This table lists maximum atomic spin moment, maximum gap near the Fermi level and distance to the site's neighbours for 8 point defects in crystals that contain silicon. All values were calculated with r2SCAN+rVV10 in the unnamed code.

```
crystal	crystal structure	defect	max. spin moment of an atom (μB)	max. gap near the Fermi level (eV)	mean distance to neighbours (Å)
SiN2	Pa-3	Co-doped, cell of 48 atoms	0.799	2.6	1.917
ZrSiO4	I4_1/amd	Ga-doped, cell of 36 atoms	0.094	5.1	1.790
SiO2	P4_2/mnm	N-doped, cell of 24 atoms	0.593	4.6	1.805
SiC	P6_3mc	4.17% Mo	1.084	0.9	2.024
SiS2	Ibam	Fe-doped, cell of 48 atoms	3.164	1.2	2.199
CdSiP2	I-42d	Fe-doped, cell of 40 atoms	3.270	0.8	2.390
Mg2SiO4	spinel	In-doped, cell of 56 atoms	0.220	4.1	2.252
Y2Si2O7	C2/m	B-doped, cell of 33 atoms	0.553	4.2	1.486
```

Crystals with a larger distance to the site's neighbours mostly have a smaller maximum gap near the Fermi level. In-doped Mg2SiO4 and SiC with 4.17% Mo run against this tendency. The distance to the site's neighbours of In-doped Mg2SiO4 is larger, at 2.252 Å against 2.024 Å. Yet its maximum gap near the Fermi level is larger, at 4.1 eV against 0.9 eV. The distance to the site's neighbours ranges from 1.486 Å for B-doped Y2Si2O7 to 2.390 Å for Fe-doped CdSiP2.